Results for crystals that contain tin: effective electron mass and band gap

The table lists the effective electron mass and band gap of 13 crystals that contain tin, calculated with r2SCAN+rVV10 in VASP. The geometries used here come from an earlier relaxation with PBE. Mean atomic mass is derived from the formula, not from the calculations.

| crystal | structure | mean atomic mass (u) | electron mass (mₑ) | band gap (eV) |
|---|---|---|---|---|
| SnPb4SeS4 | I4mm | 115.5 | 0.24 | 0.5 |
| K2SnBr6 | Fm-3m | 75.1 | 0.37 | 1.6 |
| HfSi2SnO8 | I-4m2 | 40.1 | 0.43 | 3.2 |
| ZrHfSnO6 | P3m1 | 53.8 | 0.69 | 3.0 |
| Sr2ZrSnO6 | C2/m | 48.1 | 0.50 | 4.4 |
| SiSn3S8 | C2 | 53.4 | 0.44 | 2.0 |
| HfSi2SnO8 | P1 | 40.1 | 0.88 | 3.8 |
| HfSiSn2O8 | C2 | 47.7 | 0.71 | 3.8 |
| Zr2TiSnS8 | C2/c | 50.5 | 0.28 | 0.3 |
| Mg2Sn3O8 | P6_3mc | 41.0 | 0.29 | 2.5 |
| TiSnSe4 | I-4 | 80.4 | 0.63 | 0.8 |
| Cd2SiSnN4 | Pc | 53.5 | 0.15 | 0.9 |
| SiGeSn2O8 | Pm | 38.8 | 0.24 | 1.8 |

- The effective electron mass is largest for HfSi2SnO8 (P1), at 0.88 mₑ, and smallest for Cd2SiSnN4, at 0.15 mₑ.
- Crystals with a larger band gap mostly have a larger effective electron mass as well.
- The tendency does not hold for Mg2Sn3O8 and TiSnSe4. Although Mg2Sn3O8 has the larger band gap, 2.5 eV against 0.8 eV, its effective electron mass of 0.29 mₑ is smaller than the 0.63 mₑ of TiSnSe4.
- Averaged over the 4 crystals that contain hafnium, the effective electron mass is 0.68 mₑ. Over the remaining crystals it is 0.35 mₑ.